## Calculated mean nearest-neighbour distance, surface energy and ionisation energy for films with (010) faces

Here are 7 films with (010) faces, and for each one we've got the mean nearest-neighbour distance, surface energy and ionisation energy, computed with r2SCAN+D3(BJ)-ATM using the unnamed code.

| crystal | crystal structure | film | mean nearest-neighbour distance (Å) | surface energy (J/m²) | ionisation energy (eV) |
|---|---|---|---|---|---|
| La5As4P(010) | Immm | 9.1 Å | 3.0215 | 0.76 | 3.773 |
| LaTaO4(010) | P2/c | 11.3 Å | 1.9791 | 0.84 | 7.035 |
| SrCaZn4P4(010) | C2/m | 6.0 Å | 2.4825 | 0.98 | 4.185 |
| YScInN3(010) | Imm2 | 9.5 Å | 2.2674 | 1.23 | 3.933 |
| HfSiO4(010) | Cmmm | 6.5 Å | 1.8141 | 1.30 | 7.594 |
| RuPSe(010) | P2_1/c | 11.8 Å | 2.3348 | 1.47 | 4.882 |
| AlGa4InN6(010) | Cm | 14.7 Å | 1.9095 | 2.01 | 6.210 |

Ionisation energy and mean nearest-neighbour distance mostly pull in opposite directions in this table. One exception is LaTaO4(010) against AlGa4InN6(010): LaTaO4(010) has the higher ionisation energy (7.035 eV versus 6.210 eV), but its mean nearest-neighbour distance is larger, 1.9791 Å versus 1.9095 Å. The range of mean nearest-neighbour distance runs from 1.8141 Å for HfSiO4(010) up to 3.0215 Å for La5As4P(010).